### Point defects in crystals that contain barium: calculated outward shift of the neighbours and maximum shift of a host atom

The following table gives calculated values of outward shift of the neighbours and maximum shift of a host atom for 7 point defects in crystals that contain barium. The calculations were carried out in UPET at the PET-OMat-S+D3(BJ) level.

```
crystal     crystal structure                                      defect  mean outward shift of neighbours (Å)  max. shift of a host atom (Å)
Ba3SrO4                 Pm-3m  O vacancy (next to 6 Ba), cell of 31 atoms                                  0.08                          0.079
BaSrTi2O6                P4mm   O vacancy (site 1 of 4), cell of 29 atoms                                  0.12                          0.199
Ba3TiFe2O9              P-3m1   O vacancy (site 2 of 3), cell of 29 atoms                                  0.22                          0.254
Ba2CoO4                  Pnma  Ba vacancy (9-fold site), cell of 27 atoms                                  0.09                          0.512
BaCl2                fluorite                Ba vacancy, cell of 23 atoms                                  0.05                          0.048
BaZnAsF                P4/nmm                Ba vacancy, cell of 31 atoms                                  0.22                          0.225
BaNb2V2O11               R-3m                 V vacancy, cell of 31 atoms                                  0.30                          0.524
```

As a rule, though not without exceptions, the crystals with a larger outward shift of the neighbours are also those with a larger maximum shift of a host atom. Not all crystals follow the trend, as the Ba vacancy in BaZnAsF and the Ba vacancy in Ba2CoO4 show. The outward shift of the neighbours is larger for the Ba vacancy in BaZnAsF (0.22 Å versus 0.09 Å), but the maximum shift of a host atom of the Ba vacancy in BaZnAsF, 0.225 Å, is smaller than that of the Ba vacancy in Ba2CoO4, 0.512 Å. The calculated outward shift of the neighbours reaches its largest value for the V vacancy in BaNb2V2O11, namely 0.30 Å, and its smallest for the Ba vacancy in BaCl2, namely 0.05 Å.